Using PBEsol as implemented in Quantum ESPRESSO, the mean nearest-neighbour distance and maximum atomic spin moment of 11 crystals that contain manganese were calculated. The results are shown below.

```
crystal,structure,mean nearest-neighbour distance (Å),max. spin moment of an atom (μB)
LaMnAu2,P4/mmm,2.87,3.921
MnNi6Pt5,P4/mmm,2.57,3.269
MnAl4,Im-3m,2.41,0.881
CaMn2Sb2,P-3m1,2.71,3.662
MnCoAs,P4/nmm,2.36,2.923
VMn2Si,Heusler,2.42,0.494
MnSe2,Pa-3,2.40,1.127
MnCo,WC type,2.40,0.916
MnPb2S3,C2/m,2.75,4.162
MnFe5Co2NiPt,Pm,2.43,2.762
Mn2PdPt,Pmmm,2.67,3.829
```

In general, the mean nearest-neighbour distance tends to be larger where the maximum atomic spin moment is larger, though not in every case. Not every pair follows the pattern. For MnCoAs and VMn2Si, the maximum atomic spin moments are 2.923 μB and 0.494 μB, so MnCoAs has the larger maximum atomic spin moment, yet the mean nearest-neighbour distances are 2.36 Å and 2.42 Å, and the mean nearest-neighbour distance of MnCoAs is the smaller one. Of all entries, VMn2Si has the smallest maximum atomic spin moment at 0.494 μB, and MnPb2S3 the largest at 4.162 μB.